For 11 tellurium vacancies in crystals that contain tellurium, the maximum shift of a host atom, outward shift of the neighbours and gap between filled and empty levels were calculated in VASP 6.6.1 at the rev-vdW-DF2 level and are listed below.

```
crystal,crystal structure,defect,max. shift of a host atom (Å),mean outward shift of neighbours (Å),gap between filled and empty levels (eV)
Ge2SbAsTe5,P3m1,"Te vacancy (next to 3 Sb), cell of 35 atoms",0.19,-0.17,0.00
Mo4Te6SeS,P3m1,"Te vacancy (site 6 of 6), cell of 35 atoms",0.05,0.00,0.00
W2Mo2Te7S,Pm,"Te vacancy (site 6 of 7), cell of 23 atoms",0.12,-0.08,0.00
GeBi2Sb2Te7,P-3m1,"Te vacancy (next to 6 Bi), cell of 35 atoms",0.16,-0.16,0.04
MoTe2,P6_3/mmc,"Te vacancy, −2% biaxial strain in the (0001) plane, cell of 23 atoms",0.12,-0.10,0.20
Mo4Te5Se3,Pm,"Te vacancy (site 5 of 5), cell of 23 atoms",0.16,-0.08,0.21
GeBiSb3Te7,P3m1,"Te vacancy (site 6 of 7), cell of 35 atoms",0.39,-0.16,0.23
GeSb2Te2Se2,R3m,"Te vacancy (next to 3 Ge and 3 Sb), cell of 27 atoms",0.19,-0.08,0.24
WMoTe4,Pmma,"Te vacancy (next to 2 Mo and 1 W), cell of 23 atoms",0.15,-0.11,0.24
W4Te7Se,Pm,"Te vacancy (site 6 of 7), cell of 23 atoms",0.20,-0.14,0.32
Y2Ge2Te5,P-3m1,"Te vacancy (next to 3 Ge and 3 Y), cell of 35 atoms",0.60,-0.23,0.70
```

Gap between filled and empty levels and maximum shift of a host atom tend to rise together here, with some exceptions. One exception: the Te vacancy in WMoTe4 has the larger gap between filled and empty levels (0.24 eV against 0.00 eV for the Te vacancy in Ge2SbAsTe5), yet its maximum shift of a host atom (0.15 Å) is smaller than that of the Te vacancy in Ge2SbAsTe5 (0.19 Å).